### Data for point defects in crystals that contain tellurium: calculated change in volume per atom, distance to the site's neighbours and maximum gap near the Fermi level

This table collects calculated change in volume per atom, distance to the site's neighbours and maximum gap near the Fermi level for 11 point defects in crystals that contain tellurium. The method throughout is r2SCAN+D3(BJ), and the program is VASP.

```
crystal,crystal structure,defect,change in volume (%),mean distance to neighbours (Å),max. gap near the Fermi level (eV)
InTe,R3m,"P-doped, cell of 28 atoms",-2.8,2.527,0.5
CdPbTe2,R3m,"Au-doped, cell of 28 atoms",-1.6,2.693,0.7
In2TeSe,R3m,"As-doped, cell of 28 atoms",-1.4,2.633,0.3
GaIn3Te4,P3m1,16.7% Cd,-1.3,2.787,0.3
Cd3HgTe4,R3m,"Se-doped, cell of 32 atoms",-1.2,2.689,0.5
BiSbTe2S,R3m,"Pb-doped, cell of 35 atoms",0.1,3.067,0.5
Sb2Te2Se,R3m,"Pb-doped, cell of 35 atoms",0.4,3.130,0.5
Sb2Te3,R-3m,"I-doped, cell of 35 atoms",0.5,3.252,0.4
BiSbTe2Se,C2/m,12.5% Br,0.7,3.078,0.2
InSbTe2Se,R3m,"I-doped, cell of 35 atoms",0.8,3.299,0.5
Ga4Te3Se,P3m1,25% Cd,1.0,2.752,0.2
```

- Of the crystals listed, Ga4Te3Se with 25% Cd has the largest change in volume per atom, at 1.0 %, and P-doped InTe has the smallest change in volume per atom, at -2.8 %.
- As a rule, crystals with a larger change in volume per atom also have a larger distance to the site's neighbours, though the tendency is not strict.
- Compare Ga4Te3Se with 25% Cd with Pb-doped Sb2Te2Se: the change in volume per atom of Ga4Te3Se with 25% Cd is larger (1.0 % against 0.4 %), while its distance to the site's neighbours is smaller (2.752 Å against 3.130 Å). This runs against the tendency.